Calculated minimum direct gap and formation energy for crystals of space group Cmm2 that contain oxygen

Calculated minimum direct gap and formation energy for 10 crystals of space group Cmm2 that contain oxygen. Method PBE, program CP2K.

| crystal | minimum direct gap (eV) | formation energy (eV/atom) |
|---|---|---|
| ZrHf4Pb5O15 | 2.47 | -2.580 |
| Cu2Ag2SO | 0.60 | -0.188 |
| HfSi2GeO8 | 2.26 | -2.436 |
| WMoO6 | 1.07 | -2.074 |
| Ti2Sn3O10 | 1.68 | -2.019 |
| Zr2TiSiO8 | 2.10 | -2.985 |
| Zr2HfSiO8 | 2.48 | -3.118 |
| ZrHf2TiO8 | 2.42 | -3.372 |
| ZrSi2GeO8 | 2.02 | -2.357 |
| Hf2SiSnO8 | 2.65 | -2.691 |

Range of minimum direct gap: from 0.60 eV for Cu2Ag2SO to 2.65 eV for Hf2SiSnO8. In most rows a higher formation energy goes with a smaller minimum direct gap. Exception: Hf2SiSnO8 has the higher formation energy (-2.691 eV/atom vs -3.372 eV/atom for ZrHf2TiO8), but its minimum direct gap is larger (2.65 eV vs 2.42 eV). ZrHf4Pb5O15 and Zr2TiSiO8 also go against the trend: ZrHf4Pb5O15 has the higher formation energy (-2.580 eV/atom vs. -2.985 eV/atom), but its minimum direct gap is larger (2.47 eV vs. 2.10 eV). 5 crystals contain hafnium. Their mean minimum direct gap is 2.46 eV, against 1.49 eV for the rest.